## Crystals that contain hydrogen: band gap and maximum atomic spin moment

Here are 7 crystals that contain hydrogen. We calculated their band gap and maximum atomic spin moment with revPBE, using GPAW. The geometries here were relaxed with PBEsol first. These calculations used them as they were. Don't count the mean atomic mass as a result. It comes from the formula alone.

| crystal | structure | band gap (eV) | max. spin moment of an atom (μB) | mean atomic mass (u) |
|---|---|---|---|---|
| LiVH4 | I4_1md | 0.000 | 1.7 | 10.3 |
| LiVP3HO10 | C2 | 0.000 | 1.8 | 19.5 |
| Cs2MnH6 | Fm-3m | 2.688 | 3.0 | 36.3 |
| Cs2MnH5F | I4mm | 2.000 | 2.9 | 38.3 |
| Cs2MnH3F3 | Fmm2 | 1.831 | 2.8 | 42.3 |
| Cs2TiInH6 | Fm-3m | 0.000 | 0.7 | 43.5 |
| Cs2MnHF5 | I4mm | 2.834 | 2.8 | 46.3 |

The maximum atomic spin moment runs from 0.7 μB for Cs2TiInH6 up to 3.0 μB for Cs2MnH6. Now compare the maximum atomic spin moment with the band gap. A larger maximum atomic spin moment mostly comes with a larger band gap.

Here's an exception. The maximum atomic spin moment of Cs2MnH5F, 2.9 μB, is larger than the 2.8 μB of Cs2MnHF5. Even so, the band gap of Cs2MnH5F is smaller: 2.000 eV, where Cs2MnHF5 has 2.834 eV. Now group them. Crystals that contain manganese: 4 of them, mean maximum atomic spin moment 2.9 μB. All the others: mean maximum atomic spin moment 1.4 μB.